# Band gap, mean nearest-neighbour distance and transverse speed of sound of crystals that contain oxygen: Calculated Values

This table covers 8 crystals that contain oxygen. Their band gap, mean nearest-neighbour distance and transverse speed of sound come from PBEsol calculations run in VASP.

| crystal | structure | band gap (eV) | mean nearest-neighbour distance (Å) | transverse speed of sound (km/s) |
|---|---|---|---|---|
| Sn2SO3 | R-3m | 1.8 | 2.183 | 2.93 |
| GeO2 | P1 | 3.6 | 1.748 | 1.71 |
| SbNO | I2_12_12_1 | 1.0 | 1.954 | 1.50 |
| ZnCdO2 | I4_1/amd | 0.0 | 2.095 | 2.67 |
| MgZnO2 | Cmmm | 1.9 | 1.948 | 2.85 |
| Ba2WMoO8 | I-4 | 4.1 | 1.940 | 2.09 |
| CeSnO4 | R-3m | 1.7 | 2.243 | 2.97 |
| NbIn2SbO8 | Cm | 1.8 | 1.960 | 2.50 |

In most pairs, the crystal with the larger mean nearest-neighbour distance also has the higher transverse speed of sound. SbNO and Ba2WMoO8 run against this tendency: SbNO has the larger mean nearest-neighbour distance (1.954 Å against 1.940 Å), yet its transverse speed of sound is lower, 1.50 km/s against 2.09 km/s. MgZnO2 and Ba2WMoO8 match closely in mean nearest-neighbour distance (1.948 Å, 1.940 Å) yet not in transverse speed of sound (2.85 km/s, 2.09 km/s).